The following table covers 11 crystals that contain silicon. It shows their calculated elastic constant C44, elastic constant C13, elastic constant C33 and shear modulus, obtained with MACE-MPA-0 in MACE 0.3.16.

| crystal | structure | C44 (GPa) | C13 (GPa) | C33 (GPa) | shear modulus (GPa) |
|---|---|---|---|---|---|
| Si3Sn5 | P3m1 | 15 | 39.34 | 91.6 | 16.56 |
| ZrNbSi | P3m1 | 41 | 91.64 | 156.5 | 18.32 |
| SiGe7 | P3m1 | 40 | 37.14 | 161.7 | 44.91 |
| CoNi2IrSi8 | R-3m | 51 | 145.38 | 276.9 | 47.61 |
| Co3Pd3Si2Ge | P-6 | 91 | 146.67 | 241.8 | 69.45 |
| YTaSiGeO8 | I-4m2 | 52 | 118.72 | 454.6 | 69.84 |
| NdMn6Si6 | P6/mmm | 86 | 53.18 | 350.4 | 77.31 |
| Zr3Ta2Si3 | P6_3/mcm | 63 | 72.06 | 334.3 | 86.35 |
| CoWSi2Ge2 | P4/mmm | 84 | 101.12 | 305.3 | 90.39 |
| ZrHfSiGeO8 | I-4 | 72 | 142.15 | 298.1 | 90.70 |
| TaMo3Si4Ge4 | I4mm | 123 | 82.60 | 388.5 | 137.37 |

- For the shear modulus, the two ends of the range are TaMo3Si4Ge4 and Si3Sn5. TaMo3Si4Ge4 sits at the top with 137.37 GPa, and Si3Sn5 sits at the bottom with 16.56 GPa.
- Compare the columns for shear modulus and elastic constant C44. Where the shear modulus is higher, the elastic constant C44 is mostly higher too.
- Not every pair fits. Compare Zr3Ta2Si3 (shear modulus 86.35 GPa, elastic constant C44 63 GPa) with Co3Pd3Si2Ge (shear modulus 69.45 GPa, elastic constant C44 91 GPa). The shear modulus is higher for Zr3Ta2Si3, and yet the elastic constant C44 is lower.
- For the shear modulus, a mean of 97.85 GPa holds for the 3 crystals that contain tantalum, and a mean of 56.91 GPa for the others.